## Calculated density and mean nearest-neighbour distance of crystals of space group P-6m2

The following table contains calculated density and mean nearest-neighbour distance for 7 crystals of space group P-6m2. The calculations were done with PBEsol in VASP. The mean atomic mass in the table is not a result of the calculations but follows directly from the chemical formula.

| crystal | mean atomic mass (u) | density (g/cm³) | mean nearest-neighbour distance (Å) |
|---|---|---|---|
| Cu6RhIr | 84.55 | 11.62 | 2.5592 |
| HfMo5N6 | 61.86 | 10.17 | 2.1456 |
| Fe6SnBi | 82.84 | 9.80 | 2.5131 |
| Li2ZrMoO4 | 33.13 | 5.61 | 2.0653 |
| Na2LiSbO4 | 29.83 | 3.82 | 2.0665 |
| Mg2AsBr | 50.86 | 3.29 | 2.6962 |
| K10BrN3 | 36.64 | 1.70 | 2.8763 |

In this set, the density is highest for Cu6RhIr and lowest for K10BrN3. Crystals with a higher density tend to have a higher mean atomic mass as well, although the trend is not without exceptions.

This does not hold for Li2ZrMoO4 and Mg2AsBr. Although the density of Li2ZrMoO4 is higher (5.61 g/cm³ compared with 3.29 g/cm³), its mean atomic mass of 33.13 u is lower than the 50.86 u of Mg2AsBr. Density is the mean atomic mass divided by the volume per atom. The volume per atom is 25.639 Å³ for Mg2AsBr and 9.809 Å³ for Li2ZrMoO4, so Mg2AsBr ends up less dense even though its atoms are heavier.